### Table of calculated mean nearest-neighbour distances: crystals that contain yttrium

The following table gives the mean nearest-neighbour distances of 19 crystals that contain yttrium, as calculated in GPAW with PBEsol. The mean atomic mass in the table is not a result of the calculations. It follows directly from the formula.

| crystal | structure | mean atomic mass (u) | mean nearest-neighbour distance (Å) |
|---|---|---|---|
| Y2AsPO8 | I-42d | 34 | 1.70 |
| Y2AsPO8 | I-4m2 | 34 | 1.74 |
| YTaSi2O8 | I-4 | 38 | 1.75 |
| Y3AlN4 | P-43m | 44 | 2.08 |
| YSc2In3N6 | C2/m | 51 | 2.27 |
| LuYCl6 | Fm-3m | 60 | 2.56 |
| Y4As2O3 | P-6m2 | 61 | 2.42 |
| YGaSi | P-62m | 62 | 2.60 |
| RbYCdN2 | Pm | 63 | 2.34 |
| Y2ZnSe4 | spinel | 80 | 2.58 |
| Y2BiP3 | P-6m2 | 80 | 2.84 |
| YSe | wurtzite | 84 | 2.73 |
| YAgTeS | R3m | 89 | 2.79 |
| Y2MgNiAu | Cmmm | 92 | 2.80 |
| YTlBr4 | Cmmm | 102 | 2.83 |
| YIr2Si2 | I4/mmm | 106 | 2.53 |
| LuYIr6B4 | P6/mmm | 122 | 2.35 |
| LaYGa4Pt4 | P4mm | 129 | 2.63 |
| Y3Au2 | P4/mbm | 132 | 3.03 |

In most cases, a larger mean nearest-neighbour distance goes together with a higher mean atomic mass. Compare Y2BiP3 and LuYIr6B4: the mean nearest-neighbour distance is larger for Y2BiP3 (2.84 Å as opposed to 2.35 Å), yet the mean atomic mass of Y2BiP3 is lower, at 80 u against 122 u. A further exception appears for YSe and YIr2Si2. Although the mean nearest-neighbour distance of YSe (2.73 Å) is larger than that of YIr2Si2 (2.53 Å), the mean atomic mass of YSe, 84 u, is lower than the 106 u found for YIr2Si2. Two crystals with nearly equal mean nearest-neighbour distance are Y2ZnSe4 (2.58 Å) and LaYGa4Pt4 (2.63 Å). Their mean atomic mass still differs clearly: 80 u for Y2ZnSe4, 129 u for LaYGa4Pt4.